The table gives Young's modulus and maximum zone-centre phonon frequency without LO shift for 15 crystals that contain phosphorus, calculated with PBEsol in VASP. The mean atomic mass column follows directly from each formula.

```json
[
  {"crystal": "B7As2P3N2", "structure": "Imm2", "mean atomic mass (u)": 24.7, "Young's modulus (GPa)": 361.2, "max. phonon at Γ, no LO shift (cm⁻¹)": 881},
  {"crystal": "Ga4SbP3", "structure": "P-43m", "mean atomic mass (u)": 61.7, "Young's modulus (GPa)": 112.5, "max. phonon at Γ, no LO shift (cm⁻¹)": 336},
  {"crystal": "KCdP", "structure": "P4/nmm", "mean atomic mass (u)": 60.8, "Young's modulus (GPa)": 49.1, "max. phonon at Γ, no LO shift (cm⁻¹)": 254},
  {"crystal": "ZnSiAsP", "structure": "P3m1", "mean atomic mass (u)": 49.8, "Young's modulus (GPa)": 92.8, "max. phonon at Γ, no LO shift (cm⁻¹)": 507},
  {"crystal": "InB2P3", "structure": "I-4m2", "mean atomic mass (u)": 38.2, "Young's modulus (GPa)": 179.7, "max. phonon at Γ, no LO shift (cm⁻¹)": 689},
  {"crystal": "GaIn3P4", "structure": "P-4m2", "mean atomic mass (u)": 67.3, "Young's modulus (GPa)": 91.9, "max. phonon at Γ, no LO shift (cm⁻¹)": 342},
  {"crystal": "Si3P4", "structure": "P-43m", "mean atomic mass (u)": 29.7, "Young's modulus (GPa)": 134.9, "max. phonon at Γ, no LO shift (cm⁻¹)": 505},
  {"crystal": "AlB2SbP2", "structure": "I-4m2", "mean atomic mass (u)": 38.7, "Young's modulus (GPa)": 186.3, "max. phonon at Γ, no LO shift (cm⁻¹)": 648},
  {"crystal": "Ga4SbAs2P", "structure": "P-42m", "mean atomic mass (u)": 72.7, "Young's modulus (GPa)": 101.1, "max. phonon at Γ, no LO shift (cm⁻¹)": 323},
  {"crystal": "Al4InAs2P3", "structure": "Imm2", "mean atomic mass (u)": 46.6, "Young's modulus (GPa)": 101.7, "max. phonon at Γ, no LO shift (cm⁻¹)": 438},
  {"crystal": "InB3P4", "structure": "P-4m2", "mean atomic mass (u)": 33.9, "Young's modulus (GPa)": 203.7, "max. phonon at Γ, no LO shift (cm⁻¹)": 728},
  {"crystal": "ScNiP", "structure": "half-Heusler", "mean atomic mass (u)": 44.9, "Young's modulus (GPa)": 195.6, "max. phonon at Γ, no LO shift (cm⁻¹)": 317},
  {"crystal": "BaNaP", "structure": "P-62m", "mean atomic mass (u)": 63.8, "Young's modulus (GPa)": 59.0, "max. phonon at Γ, no LO shift (cm⁻¹)": 208},
  {"crystal": "AlGaBiP", "structure": "Pmm2", "mean atomic mass (u)": 84.2, "Young's modulus (GPa)": 75.8, "max. phonon at Γ, no LO shift (cm⁻¹)": 381},
  {"crystal": "GaP", "structure": "P4_2/mnm", "mean atomic mass (u)": 50.3, "Young's modulus (GPa)": 90.0, "max. phonon at Γ, no LO shift (cm⁻¹)": 394}
]
```

The Young's modulus is highest for B7As2P3N2 and lowest for KCdP. A higher Young's modulus tends to go with a lower mean atomic mass, with some exceptions. Ga4SbAs2P and KCdP go against this tendency. The Young's modulus of Ga4SbAs2P is 101.1 GPa and that of KCdP is 49.1 GPa, but the mean atomic mass of Ga4SbAs2P, 72.7 u, is higher than that of KCdP, 60.8 u. The Young's modulus hardly separates Ga4SbAs2P (101.1 GPa) from Al4InAs2P3 (101.7 GPa). Their mean atomic masses, 72.7 u and 46.6 u, are clearly apart. For the 4 crystals that contain boron, the Young's modulus averages 232.7 GPa. The remaining crystals average 100.4 GPa.